### Overview of density, formation energy and mean nearest-neighbour distance in crystals of four elements

This table lists the density, formation energy and mean nearest-neighbour distance of 9 crystals of four elements, as calculated with PBEsol in GPAW 26.7.0. The mean atomic mass is not a calculated result but follows from the formula.

| crystal | structure | mean atomic mass (u) | density (g/cm³) | formation energy (eV/atom) | mean nearest-neighbour distance (Å) |
|---|---|---|---|---|---|
| In2Ni3Pd3Sb2 | Pmm2 | 96.8 | 9.5 | -0.24 | 2.563 |
| Cu2HgSnSe4 | I-42m | 95.3 | 6.5 | -0.27 | 2.455 |
| BaRh2AsP | I4mm | 89.8 | 7.4 | -0.91 | 2.560 |
| TaW3Si6Ge2 | Cm | 87.2 | 10.3 | -0.35 | 2.614 |
| Al2In2SbAs3 | Amm2 | 78.8 | 4.9 | -0.23 | 2.541 |
| TaAl7CuW2 | Cm | 72.8 | 8.1 | -0.13 | 2.629 |
| Ba2HfTiO6 | P4/mmm | 59.7 | 7.3 | -3.29 | 2.177 |
| BaCuCl2F2 | R-3m | 51.6 | 3.8 | -1.70 | 2.311 |
| Co3PdRuSi10 | Imm2 | 44.3 | 5.4 | -0.46 | 2.317 |

- With 2.629 Å, TaAl7CuW2 has the largest mean nearest-neighbour distance listed, while Ba2HfTiO6 has the smallest at 2.177 Å.
- Crystals with a higher density mostly have a larger mean nearest-neighbour distance as well.
- One exception is Ba2HfTiO6: its density is higher than that of Al2In2SbAs3 (7.3 g/cm³ against 4.9 g/cm³), yet its mean nearest-neighbour distance is smaller (2.177 Å against 2.541 Å).